Results for crystals that contain lutetium: formation energy and band gap

I computed the formation energy and band gap of 19 crystals that contain lutetium at the PBE+D3(BJ) level with GPAW, and the table below summarizes the values. The column with the mean atomic mass is determined by the formula of each crystal rather than by the calculations.

```
crystal             formation energy (eV/atom)  band gap (eV)  mean atomic mass (u)
LuCuH2F2 (R3m)                           −1.35          1.300                    46
LuVS6 (Pm)                               −0.98          0.000                    52
LuAgH2F2 (R3m)                           −1.49          1.964                    54
LuScCl6 (R3)                             −2.32          3.865                    54
LuNbS6 (Pm)                              −1.13          0.000                    58
LuTaCl8 (P2)                             −1.76          1.874                    64
LaLuO3 (P3m1)                            −3.45          4.118                    72
LuVAs2Cl2 (Pm)                           −0.86          0.559                    74
LiLuCu2 (Heusler)                        −0.06          0.000                    77
LuBiO3 (P3m1)                            −2.32          1.990                    86
LuGaAsP (Pmm2)                           −0.50          0.231                    88
LuNbSe6 (Pm)                             −0.86          0.000                    93
LuTaSe2S2 (Pm)                           −1.28          0.000                    96
LuInCu2 (Heusler)                        −0.32          0.000                   104
LuAsTe2Se2 (P-6m2)                       −0.51          0.000                   111
LuTlCu2 (Heusler)                        −0.16          0.000                   127
LuTlPI (R3m)                             −1.04          1.578                   134
LaLuTe6 (Amm2)                           −0.97          0.000                   135
LuIn2Bi2As (P-6m2)                       −0.15          0.000                   150
```

In general, the formation energy is lower where the band gap is larger, though not in every case. This does not hold for LuVAs2Cl2 and LuTaSe2S2. Although the band gap of LuVAs2Cl2 is larger (0.559 eV compared with 0.000 eV), its formation energy of −0.86 eV/atom is higher than the −1.28 eV/atom of LuTaSe2S2. The 4 crystals that contain copper have a mean formation energy of −0.47 eV/atom, compared with −1.31 eV/atom for the others. Of the crystals in the table, LiLuCu2 has the highest formation energy (−0.06 eV/atom) and LaLuO3 the lowest (−3.45 eV/atom). The band gaps reported here were calculated with PBE+D3(BJ), which usually underestimates them compared with measurement. Calculations of this kind cannot tell whether every crystal listed here can be synthesised, and some are known only as computed structures.